We calculate the distance to the site's neighbours and change in volume per atom of 14 point defects in crystals that contain oxygen with r2SCAN in GPAW, and the following table reports the results.

```
crystal,crystal structure,defect,mean distance to neighbours (Å),change in volume (%)
CuO,zinc blende,25% N,1.8381,-1.7
Ag2PdO2,Immm,25% N,2.0894,-1.5
Al6O,R-3m,25% Cl,2.7709,-0.7
Sc2Ti2O7,C2/m,25% Mg,2.1440,-0.5
NbAsO5,P4/nmm,"Ge-doped, cell of 28 atoms",1.7428,-0.1
NbCrO4,I-4m2,25% N,1.9478,0.6
WO3,P-42_1m,8.33% N,1.9088,0.9
HfO2,rutile,6.25% F,2.2606,0.9
Mg3ZnO4,Pm-3m,"Al-doped, cell of 32 atoms",1.9481,1.0
SrSiO3,cubic perovskite,"Ba-doped, cell of 40 atoms",2.6537,1.5
KLaTi2O6,P4/mmm,16.7% N,2.0404,1.9
GaInCu2O4,Pnnm,12.5% Cl,2.5064,5.8
Na5H7Se4O18,P-1,"S-doped, cell of 34 atoms",1.3472,6.0
BaReO3,cubic perovskite,25% Bi,2.2361,9.6
```

Al6O with 25% Cl shows the largest distance to the site's neighbours in the table (2.7709 Å), while S-doped Na5H7Se4O18 shows the smallest (1.3472 Å). In this table the change in volume per atom and the distance to the site's neighbours show no clear relation.